This table holds calculated density of states near the Fermi level and net spin moment per atom for 10 sheets that contain tellurium. The method is PBEsol, and the program is Quantum ESPRESSO.

```
crystal    DOS within 0.2 eV of the Fermi level (states/eV per atom)  net moment per atom (μB)
VFeTe2S2                                                        0.45                       0.1
VWTe4                                                           0.59                       0.1
VPtTe2Se2                                                       0.55                       0.1
VMoTe3Se                                                        0.55                       0.1
VAlTe4                                                          0.57                       0.2
HfVTe2Se2                                                       0.50                       0.2
MoGeTe3                                                         0.57                       0.5
MnFeP2Te6                                                       0.34                       0.5
VMn2SbTe5                                                       0.61                       1.3
Cr3Te4                                                          0.50                       1.4
```

The density of states near the Fermi level ranges from 0.34 states/eV per atom for MnFeP2Te6 up to 0.61 states/eV per atom for VMn2SbTe5. The net spin moment per atom and the density of states near the Fermi level vary here without any clear connection.